For 7 films with (111) faces, the mean nearest-neighbour distance and surface energy were computed with PET-OMAD-S, using UPET 0.3.1. The results are given in the table.

```
crystal,crystal structure,film,mean nearest-neighbour distance (Å),surface energy (J/m²)
V(111),bcc,3.4 Å,2.2689,2.75
PtRu3(111),Cu3Au type,6.6 Å,2.5913,2.34
HgPt3(111),Cu3Au type,9.2 Å,2.7613,1.16
Pt(111),fcc,18.1 Å,2.7622,1.59
Ag(111),fcc,16.4 Å,2.8560,0.99
Ca2Si(111),antifluorite,8.3 Å,3.0627,0.48
YSn3(111),Cu3Au type,10.7 Å,3.1413,0.47
```

YSn3(111) has the largest mean nearest-neighbour distance in the table (3.1413 Å), and V(111) the smallest (2.2689 Å). The mean nearest-neighbour distance and the surface energy tend to move in opposite directions here: a larger mean nearest-neighbour distance usually comes with a lower surface energy. Compare Pt(111) with HgPt3(111). Although Pt(111) has the larger mean nearest-neighbour distance (2.7622 Å versus 2.7613 Å), its surface energy of 1.59 J/m² is higher than the 1.16 J/m² of HgPt3(111).